The following table gives calculated values for 10 crystals that contain platinum: the formation energy, degree of spin polarisation near the Fermi level, density of states near the Fermi level and maximum atomic spin moment, obtained with PBEsol in GPAW 26.7.0.

| crystal | structure | formation energy (eV/atom) | degree of spin polarisation (%) | DOS within 0.2 eV of the Fermi level (states/eV per atom) | max. spin moment of an atom (μB) |
|---|---|---|---|---|---|
| Al3FePt4 | P3m1 | −0.5229 | 16.5 | 0.52 | 2.36 |
| VPtTe4 | P-3m1 | −0.3378 | 65.6 | 0.62 | 1.61 |
| MnFe2CoPt2 | P4/mmm | −0.1180 | 40.4 | 0.70 | 3.52 |
| FeCoNiPt | P4/mmm | −0.0680 | 58.8 | 0.81 | 2.81 |
| FeNi6Pt | Fm-3m | −0.0584 | 68.2 | 1.12 | 2.93 |
| CoCu2Pt2Rh | Pmm2 | 0.0085 | 36.3 | 1.16 | 1.88 |
| Co3Pt2 | P-3m1 | 0.0772 | 36.2 | 0.94 | 1.86 |
| Co3Cu4Pt | P3m1 | 0.0806 | 47.3 | 0.63 | 1.68 |
| NiPt2 | fluorite | 0.2817 | 34.8 | 1.31 | 0.88 |
| PtReSb | half-Heusler | 0.8006 | 7.2 | 1.49 | 0.99 |

The highest density of states near the Fermi level belongs to PtReSb, at 1.49 states/eV per atom. The lowest density of states near the Fermi level belongs to Al3FePt4, at 0.52 states/eV per atom. On the whole, the density of states near the Fermi level and the formation energy rise together: where the density of states near the Fermi level is higher, the formation energy is mostly higher too. An exception can be seen in FeNi6Pt and Co3Cu4Pt. With a density of states near the Fermi level of 1.12 states/eV per atom against 0.63 states/eV per atom, FeNi6Pt has the higher density of states near the Fermi level, and still its formation energy is lower: −0.0584 eV/atom against 0.0806 eV/atom for Co3Cu4Pt.

Whether every crystal here can be made is not something these calculations answer, and some exist only on paper.